**Point defects in crystals that contain molybdenum and their distance to the site's neighbours and maximum atomic spin moment**

We report the distance to the site's neighbours and maximum atomic spin moment of 7 point defects in crystals that contain molybdenum. The values were obtained from rVV10 calculations in the unnamed code.

| crystal | crystal structure | defect | mean distance to neighbours (Å) | max. spin moment of an atom (μB) |
|---|---|---|---|---|
| MoSe2 | P6_3/mmc | 25% V | 2.5225 | 0.947 |
| CrMoS4 | P-6m2 | 25% As | 2.5896 | 0.872 |
| ZrMo3Te8 | Pm | Fe-doped, cell of 24 atoms | 2.8282 | 1.609 |
| WMo3O12 | Pm | 2.08% P | 2.2238 | 0.264 |
| MoCl3 | C2/m | Se-doped, cell of 32 atoms | 2.4087 | 1.287 |
| MoO3 | Pnma | 12.5% Li | 2.0556 | 0.388 |
| WMoO6 | Pm | Ta-doped, cell of 32 atoms | 1.9622 | 0.499 |

The distance to the site's neighbours is largest for Fe-doped ZrMo3Te8 and smallest for Ta-doped WMoO6. On the whole, the distance to the site's neighbours and the maximum atomic spin moment rise together, with a larger distance to the site's neighbours mostly matching a larger maximum atomic spin moment. CrMoS4 with 25% As and Se-doped MoCl3 run against this tendency. CrMoS4 with 25% As has the larger distance to the site's neighbours of the two (2.5896 Å against 2.4087 Å), yet its maximum atomic spin moment is smaller (0.872 μB against 1.287 μB). The mean distance to the site's neighbours is 2.0805 Å among the 3 crystals that contain oxygen and 2.5873 Å among the others.